# The energy above the bulk, layer spacing and mean nearest-neighbour distance of sheets that contain molybdenum

Collected here are the energy above the bulk, layer spacing and mean nearest-neighbour distance of 12 sheets that contain molybdenum, as obtained from SevenNet-l3i5+D3(BJ) calculations in SevenNet.

```
crystal       form  energy above the bulk (J/m²)  layer spacing (Å)  mean nearest-neighbour distance (Å)
WMoS4     3 layers                           0.6             6.0508                                 2.40
W2MoS6    2 layers                           0.6             5.9484                                 2.40
Mo4Se7S   2 layers                           0.5             6.3171                                 2.49
MoSe2     4 layers                           0.5             6.4460                                 2.53
Mo2Se3S   2 layers                           0.5             6.4391                                 2.47
WMo3S8    2 layers                           0.6             5.9873                                 2.40
MoSeS     2 layers                           0.5             6.1746                                 2.45
Mo3Se2S4  2 layers                           0.5             6.1231                                 2.44
MoTeS     3 layers                           0.6             6.3690                                 2.52
Mo2SeS3   2 layers                           0.5             6.1118                                 2.42
MoTe4Br   2 layers                           0.4             6.5003                                 2.78
MoS2      5 layers                           0.6             6.0249                                 2.40
```

In most cases, a crystal with a larger mean nearest-neighbour distance also has a larger layer spacing. Compared with Mo2Se3S, Mo4Se7S has the larger mean nearest-neighbour distance (2.49 Å against 2.47 Å). Even so, its layer spacing is smaller: 6.3171 Å against 6.4391 Å. A mean layer spacing of 5.9955 Å is found for the 3 crystals that contain tungsten, compared with 6.2784 Å for the others.